Maximum atomic spin moment and degree of spin polarisation near the Fermi level were calculated for 15 crystals that contain vanadium with PBE in FLEUR and are collected below.

```json
[
  {"crystal": "ScV2IN2", "structure": "P-6m2", "max. spin moment of an atom (μB)": 0.3, "degree of spin polarisation (%)": 2.3},
  {"crystal": "V2CO", "structure": "P4/mmm", "max. spin moment of an atom (μB)": 1.0, "degree of spin polarisation (%)": 12.9},
  {"crystal": "VNi3N", "structure": "Pm-3m", "max. spin moment of an atom (μB)": 2.0, "degree of spin polarisation (%)": 15.0},
  {"crystal": "HfVSi", "structure": "half-Heusler", "max. spin moment of an atom (μB)": 2.3, "degree of spin polarisation (%)": 15.2},
  {"crystal": "V3C2F", "structure": "P-4m2", "max. spin moment of an atom (μB)": 0.6, "degree of spin polarisation (%)": 18.1},
  {"crystal": "Zr2HfVN4", "structure": "Pmm2", "max. spin moment of an atom (μB)": 1.4, "degree of spin polarisation (%)": 18.8},
  {"crystal": "VMnP", "structure": "P4/nmm", "max. spin moment of an atom (μB)": 1.5, "degree of spin polarisation (%)": 28.3},
  {"crystal": "Hf3V2N5", "structure": "Immm", "max. spin moment of an atom (μB)": 1.4, "degree of spin polarisation (%)": 32.3},
  {"crystal": "VAg3", "structure": "Cu3Au type", "max. spin moment of an atom (μB)": 2.8, "degree of spin polarisation (%)": 34.5},
  {"crystal": "VPd3", "structure": "I4/mmm", "max. spin moment of an atom (μB)": 0.6, "degree of spin polarisation (%)": 35.3},
  {"crystal": "VPd2Pb", "structure": "Heusler", "max. spin moment of an atom (μB)": 2.1, "degree of spin polarisation (%)": 55.7},
  {"crystal": "VAl3N", "structure": "Pm-3m", "max. spin moment of an atom (μB)": 0.8, "degree of spin polarisation (%)": 88.1},
  {"crystal": "VCo2Sn", "structure": "Heusler", "max. spin moment of an atom (μB)": 1.1, "degree of spin polarisation (%)": 89.3},
  {"crystal": "VO2", "structure": "P4_2/mnm", "max. spin moment of an atom (μB)": 0.9, "degree of spin polarisation (%)": 96.8},
  {"crystal": "HfVO4", "structure": "Cmmm", "max. spin moment of an atom (μB)": 0.9, "degree of spin polarisation (%)": 100.0}
]
```

Degree of spin polarisation near the Fermi level versus maximum atomic spin moment: no discernible pattern. Mean degree of spin polarisation near the Fermi level: 69.9 % for the 3 crystals that contain oxygen, 36.1 % for the others. Range of degree of spin polarisation near the Fermi level: from 2.3 % for ScV2IN2 to 100.0 % for HfVO4.